Values of band gap on the k-point mesh, net spin moment per atom and volume per atom for crystals of three elements

Below are 7 crystals of three elements. Their band gap on the k-point mesh, net spin moment per atom and volume per atom come from calculations with PBE+U, run in VASP 6.6.1. A gap below 0.1 eV counts as zero. The mean atomic mass is not a calculated result. It follows directly from the formula of each crystal.

| crystal | mean atomic mass (u) | gap on the k-point mesh (eV) | net moment per atom (μB) | volume per atom (Å³) |
|---|---|---|---|---|
| Eu4AlTl (F-43m) | 139.87 | 0.00 | 4.96 | 36.4 |
| GdMn2F8 (I-42m) | 38.10 | 0.00 | 1.46 | 13.3 |
| Mn3O4F2 (Pnnm) | 29.65 | 0.00 | 1.22 | 11.1 |
| GdRu4Sb12 (Im-3) | 118.98 | 0.00 | 0.41 | 24.3 |
| CrSn9O20 (C2/m) | 48.01 | 0.72 | 0.07 | 12.3 |
| CaCoF4 (C2/c) | 29.17 | 3.56 | 0.00 | 12.9 |
| CsNi4F13 (I-4) | 34.15 | 1.96 | 0.00 | 16.8 |

On the whole, a higher mean atomic mass goes with a larger volume per atom in this table. A few crystals may not follow this. CrSn9O20 and CsNi4F13 go against this tendency. CrSn9O20 has the higher mean atomic mass of the two (48.01 u and 34.15 u), but its volume per atom of 12.3 Å³ is smaller than that of CsNi4F13, which is 16.8 Å³. The largest volume per atom in this set belongs to Eu4AlTl, and the smallest volume per atom belongs to Mn3O4F2. Their values are 36.4 Å³ and 11.1 Å³.